For this exercise we computed the maximum lasting d-shell moment and quasiparticle mass enhancement of 10 crystals of two elements with PBEsol+DMFT, using w2dynamics, and collected the results in the following table. The crystal structures used here had been relaxed beforehand with PBEsol. The calculations assume a paramagnet at 600 K. The column with the mean atomic mass is derived from the formula and does not come from the calculations.

| crystal | max. lasting moment of a d shell (μB) | mean atomic mass (u) | mass enhancement |
|---|---|---|---|
| NiAu (R-3m) | 0.4 | 127.8 | 3.1 |
| Al2Mo5 (R-3m) | 0.1 | 76.2 | 1.1 |
| Ti3Sn (Pm-3n) | 0.3 | 65.6 | 1.3 |
| Co3As (Pm-3n) | 0.7 | 62.9 | 2.2 |
| VFe3 (Cu3Au type) | 0.6 | 54.6 | 1.9 |
| NiS (rock salt) | 0.2 | 45.4 | 1.5 |
| FeP (I4/mmm) | 1.1 | 43.4 | 2.3 |
| Mn5B2 (C2/c) | 0.9 | 42.3 | 1.8 |
| Al2Ni (Immm) | 0.0 | 37.6 | 1.1 |
| CrB2 (P6/mmm) | 0.8 | 24.5 | 2.0 |

If you plot the quasiparticle mass enhancement against the maximum lasting d-shell moment, most points follow a rising trend, so a larger maximum lasting d-shell moment usually means a larger quasiparticle mass enhancement. You can see an exception in Mn5B2 and NiAu: Mn5B2 has the larger maximum lasting d-shell moment of the two, 0.9 μB compared with 0.4 μB, and still its quasiparticle mass enhancement (1.8) is smaller than that of NiAu (3.1).